# Point defects in crystals that contain nickel: defect formation energy, outward shift of the neighbours and density of states near the Fermi level

The defect formation energy, outward shift of the neighbours and density of states near the Fermi level shown for these 13 point defects in crystals that contain nickel come from r2SCAN calculations run in the unnamed code.

```
crystal      crystal structure                                                                   defect  defect formation energy (eV)  mean outward shift of neighbours (Å)  DOS within 0.4 eV of the Fermi level (states/eV per atom)
CoNi3Si8                P4/mmm                                             Co vacancy, cell of 47 atoms                           3.5                                 -0.08                                                      0.222
CoNiSi4                   R-3m                                      Si-on-Ni antisite, cell of 24 atoms                           3.5                                  0.09                                                      0.235
LaYNi2C4                  Pmm2                                              Y vacancy, cell of 31 atoms                           3.3                                  0.15                                                      0.298
Ni2Pt2SiGe3                 Pm        Ge-on-Ni antisite (next to 4 Ge, 4 Pt and 2 Si), cell of 32 atoms                           2.6                                  0.11                                                      0.343
CoNi3SiGe3                  Pm  Si-on-Ni antisite (next to 2 Co, 4 Ge, 2 Ni and 2 Si), cell of 32 atoms                           2.3                                  0.05                                                      0.347
Ni2Si             antifluorite                                             Si vacancy, cell of 23 atoms                           1.7                                 -0.06                                                      0.380
AlNi                 CsCl type                                      Ni-on-Al antisite, cell of 32 atoms                          -0.2                                  0.01                                                      0.463
SrGa2NiPt               P4/nmm                               Ga vacancy (4-fold site), cell of 29 atoms                           1.6                                  0.07                                                      0.489
LiNi2P2                 I4/mmm                                             Ni vacancy, cell of 24 atoms                           1.3                                 -0.04                                                      0.497
TiAl2NiCu4                Pmmm                                      Ni-on-Ti antisite, cell of 32 atoms                           0.2                                 -0.03                                                      0.509
ZrZn3Ni2                P6/mmm                                             Zr vacancy, cell of 35 atoms                           4.4                                  0.01                                                      0.602
Ti4Ni3IrSi4                 Pm                               Ni vacancy (site 1 of 3), cell of 23 atoms                           2.6                                 -0.12                                                      0.631
Co5NiS8                  F-43m               Ni-on-S antisite (next to 3 Co and 1 Ni), cell of 28 atoms                           3.5                                  0.11                                                      0.727
```

In this table, the outward shift of the neighbours and the density of states near the Fermi level show no clear relation.

All defects are treated as neutral. Their energies refer to atoms exchanged with the pure elements.